### Computed formation energy and mean nearest-neighbour distance for crystals of space group Aem2

Calculations with PBEsol in VASP 6.6.1 provided the formation energy and mean nearest-neighbour distance of the 7 crystals of space group Aem2 listed here. Unlike the other columns, the mean atomic mass requires no calculation beyond the formula.

```
crystal     formation energy (eV/atom)  mean atomic mass (u)  mean nearest-neighbour distance (Å)
CdGeAs2                         -0.020                 83.72                                 2.47
Cd2SiSnAs4                      -0.066                 83.91                                 2.45
MgZnSn2As4                      -0.179                 78.35                                 2.50
W2Si3Ge                         -0.322                 87.43                                 2.60
ZrZnCu2Se4                      -0.533                 74.95                                 2.40
LaMgAlO4                        -2.974                 36.31                                 1.90
LaLuMgO4                        -3.233                 57.45                                 2.07
```

As a tendency, the mean atomic mass is higher for the crystals with a larger mean nearest-neighbour distance. The tendency fails for MgZnSn2As4 and Cd2SiSnAs4. Although MgZnSn2As4 has the larger mean nearest-neighbour distance, 2.50 Å against 2.45 Å, its mean atomic mass of 78.35 u is lower than the 83.91 u of Cd2SiSnAs4. In this set, LaMgAlO4 has the smallest mean nearest-neighbour distance, 1.90 Å, and W2Si3Ge the largest, 2.60 Å.

Calculations of this kind cannot tell whether each of these crystals can be prepared, and some of them exist only on paper.